I ran SCAN calculations in VASP 6.6.1 on 7 crystals of three elements, and the table below collects their density of states near the Fermi level and Fermi velocity.

```
crystal  structure  DOS within 0.2 eV of the Fermi level (states/eV per atom)  mean Fermi velocity (×10⁵ m/s)
TaGa2Ni     I4/mmm                                                      1.113                           2.326
TaAl2Ni     I4/mmm                                                      0.720                           2.933
VRh2Sn      I4/mmm                                                      0.688                           3.108
TaNiSi2     I4/mmm                                                      0.688                           3.233
NbSF2       P4/mmm                                                      0.501                           4.719
TiRu2W      P4/mmm                                                      0.622                           4.954
InPS2        P-6m2                                                      0.317                           6.295
```

The highest Fermi velocity in the table belongs to InPS2, at 6.295 ×10⁵ m/s, and the lowest to TaGa2Ni, at 2.326 ×10⁵ m/s. I see a tendency for a higher Fermi velocity to go with a lower density of states near the Fermi level. It is not without exceptions. I note an exception in TiRu2W and NbSF2. The Fermi velocity is 4.954 ×10⁵ m/s for TiRu2W and 4.719 ×10⁵ m/s for NbSF2, and the density of states near the Fermi level is 0.622 states/eV per atom and 0.501 states/eV per atom, so the density of states near the Fermi level of TiRu2W is higher. The 3 crystals that contain tantalum have a mean Fermi velocity of 2.831 ×10⁵ m/s. The others average 4.769 ×10⁵ m/s.